### Calculated values of net spin moments per atom across crystals of space group P-3m1

Below we give the net spin moments per atom for 12 crystals of space group P-3m1, as calculated with LDA (VWN) in FLEUR MaX-R8.1. Before computing these values, we optimize the structures with PBE. Unlike the other columns, the mean atomic mass is not a calculated result. It follows from the formula alone.

| crystal | mean atomic mass (u) | net moment per atom (μB) |
|---|---|---|
| Gd2O3 | 72.5 | 2.80 |
| BaEuSi4 | 66.9 | 1.14 |
| Co2NiPt3 | 127.0 | 0.89 |
| Pr2O3 | 66.0 | 0.80 |
| Co2Ru3 | 84.2 | 0.37 |
| CoRu4 | 92.6 | 0.27 |
| Al3Co2Ni | 42.9 | 0.12 |
| CrAuTe2 | 126.0 | 0.00 |
| Cu2Ru3 | 86.1 | 0.00 |
| MnPtSe2 | 102.0 | 0.00 |
| Nb2VCN2 | 46.1 | 0.00 |
| FeAuTe2 | 127.0 | 0.00 |

In this set, the net spin moment per atom does not follow the mean atomic mass in any evident way.